Crystals of space group R-3m that contain sulfur, calculated elastic constant C44 and Young's modulus

For 14 crystals of space group R-3m that contain sulfur, the elastic constant C44 and Young's modulus were calculated with PBEsol in the unnamed code and are given in the table. No calculation lies behind the mean atomic mass. The formula fixes it.

| crystal | C44 (GPa) | Young's modulus (GPa) | mean atomic mass (u) |
|---|---|---|---|
| Ta2CS | 91.1 | 270.69 | 101 |
| Ti2Ni3S2 | 67.7 | 159.61 | 48 |
| Sc2SeS | 76.4 | 129.03 | 50 |
| NaCrS2 | 33.8 | 97.62 | 35 |
| Mg8Te3Se4S | 39.8 | 96.26 | 58 |
| CsCrS2 | 35.5 | 90.03 | 62 |
| SnPb6S7 | 51.1 | 83.92 | 113 |
| Sn8Te4SeS3 | 50.1 | 77.25 | 102 |
| NaInS2 | 26.9 | 76.96 | 50 |
| CsLuS2 | 29.0 | 73.95 | 93 |
| Sn2SeS3 | 24.2 | 63.06 | 69 |
| ZrSn3S8 | 21.4 | 60.53 | 59 |
| CsLaS2 | 21.0 | 55.22 | 84 |
| GaCuS2 | 4.7 | 54.30 | 49 |

- Where the elastic constant C44 is higher, the Young's modulus is mostly higher too.
- SnPb6S7 and NaCrS2 do not fit. The elastic constant C44 is higher for SnPb6S7 (51.1 GPa against 33.8 GPa), while the Young's modulus of SnPb6S7 is lower (83.92 GPa against 97.62 GPa).
- Of all entries, Ta2CS has the highest elastic constant C44, at 91.1 GPa, and GaCuS2 the lowest, at 4.7 GPa.